### Values of gap between filled and empty levels and maximum shift of a host atom for selenium vacancies in crystals that contain selenium

The table lists gap between filled and empty levels and maximum shift of a host atom for 16 selenium vacancies in crystals that contain selenium. All values were calculated with PBEsol in VASP.

| crystal | crystal structure | defect | gap between filled and empty levels (eV) | max. shift of a host atom (Å) |
|---|---|---|---|---|
| SrMgSe2 | R-3m | Se vacancy, −1.5% biaxial strain in the (0001) plane, cell of 27 atoms | 0.593 | 0.07 |
| CdSbSe3 | – | Se vacancy, sheet, cell of 29 atoms | 0.779 | 0.80 |
| Sb4Te3Se3 | P-1 | Se vacancy (3-fold site), cell of 29 atoms | 0.172 | 0.58 |
| Bi3SbSe6 | – | Se vacancy (site 3 of 6), sheet, cell of 19 atoms | 0.187 | 0.26 |
| Zn2TeSe | P-4m2 | Se vacancy, cell of 31 atoms | 1.469 | 0.75 |
| BeSe | zinc blende | Se vacancy, cell of 31 atoms | 2.044 | 0.20 |
| Pt2TeSe3 | – | Se vacancy (site 1 of 3), sheet, cell of 23 atoms | 0.000 | 0.08 |
| Hg4Te3Se | P-43m | Se vacancy, cell of 31 atoms | 0.017 | 2.82 |
| Cd2SeS | R3m | Se vacancy (site 1 of 2), cell of 31 atoms | 0.959 | 0.73 |
| Pb4TeSe2S | Pmm2 | Se vacancy (site 2 of 2), cell of 31 atoms | 0.000 | 0.22 |
| SnPbSeS | R3m | Se vacancy, cell of 27 atoms | 0.000 | 0.26 |
| Mg6TeSe3S2 | P3m1 | Se vacancy (site 3 of 3), cell of 47 atoms | 1.375 | 0.33 |
| Cd3Hg3TeSe5 | P3m1 | Se vacancy (site 5 of 5), cell of 35 atoms | 0.000 | 1.46 |
| BiSbTeSe2 | – | Se vacancy (next to 2 Bi and 1 Sb), sheet, cell of 19 atoms | 0.383 | 0.16 |
| ZrHf2Se6 | – | Se vacancy (next to 2 Hf and 1 Zr), sheet, cell of 26 atoms | 0.000 | 0.32 |
| ZrHfSe4 | I-4m2 | Se vacancy (next to 1 Hf and 2 Zr), cell of 29 atoms | 0.000 | 0.40 |

The maximum shift of a host atom ranges from 0.07 Å for the Se vacancy in SrMgSe2 to 2.82 Å for the Se vacancy in Hg4Te3Se. Across this table, knowing the maximum shift of a host atom of a crystal says little about its gap between filled and empty levels.